This table contains 11 crystals that contain sodium and their effective electron mass, refractive index, birefringence and shear modulus, each calculated with PBEsol in VASP 6.6.1.

```
crystal,structure,electron mass (mₑ),long-wavelength refractive index,"birefringence, extraordinary less ordinary index",shear modulus (GPa)
Na2Be3S4,P-6m2,0.56,1.960,-0.335,19
NaLiGeTeO6,R3,0.48,1.817,-0.236,34
NaLaTi2O6,P4/mmm,0.60,2.514,-0.023,99
K2Na3Cl5,I4/mmm,0.42,1.575,-0.007,12
NaLi3H4,Pm-3m,0.36,2.001,0.000,34
Na4H3Cl,Pm-3m,0.48,1.738,0.000,17
Rb3NaBr4,Pm-3m,0.39,1.627,0.000,8
NaZnF3,cubic perovskite,0.46,1.500,0.000,31
Na2O,antifluorite,0.31,1.800,0.000,32
KNa2AsO4,I-42m,0.45,1.618,0.009,21
NaLiS,P6_3/mmc,0.29,2.023,0.114,23
```

The highest birefringence in the table belongs to NaLiS, at 0.114. The lowest birefringence belongs to Na2Be3S4, at -0.335. Crystals with a higher birefringence tend to have a smaller effective electron mass. The tendency does not hold for Na4H3Cl and K2Na3Cl5. Although Na4H3Cl has the higher birefringence, 0.000 compared with -0.007, its effective electron mass of 0.48 mₑ is larger than the 0.42 mₑ of K2Na3Cl5. KNa2AsO4 and NaLi3H4 form a further exception: KNa2AsO4 has the higher birefringence (0.009 against 0.000), yet its effective electron mass is larger than that of NaLi3H4 (0.45 mₑ against 0.36 mₑ).